# Calculated density and lattice parameter a of crystals of space group Im-3m that contain nickel

For 7 crystals of space group Im-3m that contain nickel, the table gives the density and lattice parameter a, as calculated with SevenNet-l3i5 in SevenNet. The column of mean atomic mass is derived from the formula alone.

```
crystal	density (g/cm³)	mean atomic mass (u)	a (Å)
Zr4Ni7Ge6	8.237	71.27	7.8756
Hf4Ni7Ge6	10.789	91.80	7.8319
Ni3Ru5	11.117	85.18	5.8826
Ti3Ni5	7.273	54.63	5.8438
Mn3AlNi4	7.226	53.32	5.8094
MnAl3Ni4	6.408	46.33	5.7701
Ni7Ru	9.505	63.99	5.6343
```

Zr4Ni7Ge6 has the largest lattice parameter a in the table, 7.8756 Å, and Ni7Ru the smallest, 5.6343 Å. Lattice parameter a and mean atomic mass mostly rise together: a larger lattice parameter a usually means a higher mean atomic mass.

Mn3AlNi4 and Ni7Ru go against this. Mn3AlNi4 has the larger lattice parameter a (5.8094 Å against 5.6343 Å), yet its mean atomic mass is lower: 53.32 u against 63.99 u. Though Ni3Ru5 and Ti3Ni5 differ little in lattice parameter a (5.8826 Å against 5.8438 Å), their mean atomic masses differ clearly (85.18 u against 54.63 u).